Calculated values of volume per atom, shear modulus and bulk modulus are reported here for 7 crystals of space group P4/mmm that contain gold. All calculations used EAM as implemented in LAMMPS.

```
crystal,volume per atom (Å³),shear modulus (GPa),bulk modulus (GPa)
Ag6AuPd,16.582,35.5,112.47
Ni7Au,11.604,67.5,166.70
CoAu,14.027,48.7,177.33
FeNiAu2,14.121,40.1,148.03
Cu2AgAu,14.586,28.2,125.81
AlAuPd6,15.229,41.9,166.04
MgAuPd6,15.677,34.6,150.95
```

The volume per atom ranges from 11.604 Å³ for Ni7Au to 16.582 Å³ for Ag6AuPd. The data show a tendency for volume per atom to decrease as shear modulus increases: entries with a higher shear modulus mostly have a smaller volume per atom. The tendency does not hold for Ag6AuPd compared with Cu2AgAu. With shear modulus values of 35.5 GPa and 28.2 GPa, their volumes per atom are 16.582 Å³ and 14.586 Å³, so the volume per atom of Ag6AuPd is larger. Separating the 3 crystals that contain palladium from the others gives mean volumes per atom of 15.829 Å³ and 13.585 Å³, respectively.